Minimum optical phonon frequency, volume per atom, elastic constant C13 and band gap of crystals of three elements

Here are 14 crystals of three elements. For each one the table gives the minimum optical phonon frequency, volume per atom, elastic constant C13 and band gap. These are calculated values, from PBEsol runs in VASP.

| crystal | structure | min. optical phonon at Γ (cm⁻¹) | volume per atom (Å³) | C13 (GPa) | band gap (eV) |
|---|---|---|---|---|---|
| Al5BiP4 | I-4 | 91.9 | 22.25 | 58 | 1.1 |
| LiBiF6 | R-3 | 97.9 | 13.64 | 13 | 2.9 |
| Ga2NiPt | P4/mmm | 70.6 | 13.30 | 178 | 0.0 |
| NaSnSb | P4/nmm | 45.6 | 32.35 | 20 | 0.0 |
| MgSiO3 | R32 | 220.5 | 8.72 | 108 | 5.0 |
| AgAu2Sn | P-6m2 | 77.7 | 21.13 | 89 | 0.0 |
| Zn3Ni2Cu | P4/mmm | 108.0 | 11.81 | 149 | 0.0 |
| Ca4PdS6 | R-3c | 39.5 | 20.79 | 28 | 0.7 |
| NbMoC2 | P4/mmm | 168.7 | 10.57 | 145 | 0.0 |
| BaHgF4 | R-3m | 47.9 | 16.87 | 66 | 2.2 |
| Ag4Cl3F | P4/mmm | 13.7 | 18.84 | 45 | 0.5 |
| Cd4HgSe5 | I-4 | 34.5 | 28.39 | 47 | 0.2 |
| Co3PdSi4 | R3 | 142.7 | 11.37 | 159 | 0.0 |
| Ca2PCl | R-3m | 95.2 | 24.64 | 22 | 1.3 |

- On the whole, a crystal with a higher elastic constant C13 has a smaller volume per atom. This is a tendency, not a law.
- Compare Al5BiP4 and LiBiF6. Al5BiP4 has the higher elastic constant C13, 58 GPa against 13 GPa. But its volume per atom, 22.25 Å³, is larger than the 13.64 Å³ of LiBiF6.
- The same happens with Ga2NiPt and MgSiO3. Of the two, Ga2NiPt has the higher elastic constant C13: 178 GPa as against 108 GPa. But the volume per atom of Ga2NiPt is larger than that of MgSiO3, at 13.30 Å³ as against 8.72 Å³.
- 3 crystals in the table contain fluorine. Their mean elastic constant C13 is 41 GPa. The rest average 91 GPa.
- The elastic constant C13 ranges from 13 GPa for LiBiF6 to 178 GPa for Ga2NiPt.

Band gaps from PBEsol are usually smaller than measured ones.